Listed here are longitudinal speed of sound, lattice thermal conductivity at 300 K and estimated Vickers hardness for 9 crystals of space group R3m that contain arsenic. They were obtained from calculations with the unnamed plane-wave code at the PBEsol level.

| crystal | longitudinal speed of sound (km/s) | lattice thermal conductivity at 300 K (W/(m K)) | estimated Vickers hardness (GPa) |
|---|---|---|---|
| In7Sb3As4 | 3.73 | 7.55 | 3.35 |
| In5SbAs3P | 3.98 | 9.79 | 3.71 |
| GaIn6As7 | 4.10 | 14.25 | 4.14 |
| Ga7Sb6As | 4.16 | 17.81 | 4.79 |
| Ga4In3As7 | 4.41 | 13.43 | 5.01 |
| Ga7Sb2As2P3 | 4.94 | 14.74 | 6.18 |
| Ga5SbAsP3 | 5.14 | 18.18 | 6.24 |
| Al7Sb2As2P3 | 5.93 | 19.38 | 5.67 |
| B7Sb2As2P3 | 7.86 | 152.24 | 18.12 |

In this table the longitudinal speed of sound is highest for B7Sb2As2P3 and lowest for In7Sb3As4, with values of 7.86 km/s and 3.73 km/s. In general, the longitudinal speed of sound is higher where the estimated Vickers hardness is higher. The relation is a tendency, not a rule. Ga7Sb2As2P3 and Al7Sb2As2P3 do not follow this tendency. Ga7Sb2As2P3 has the higher estimated Vickers hardness (6.18 GPa against 5.67 GPa), but its longitudinal speed of sound (4.94 km/s) is lower than that of Al7Sb2As2P3 (5.93 km/s). Along B7Sb2As2P3 7.86 km/s, Al7Sb2As2P3 5.93 km/s, Ga7Sb2As2P3 4.94 km/s, the longitudinal speed of sound drops from one member to the next. A mean longitudinal speed of sound of 4.05 km/s is found for the 4 crystals that contain indium, and one of 5.61 km/s for the rest.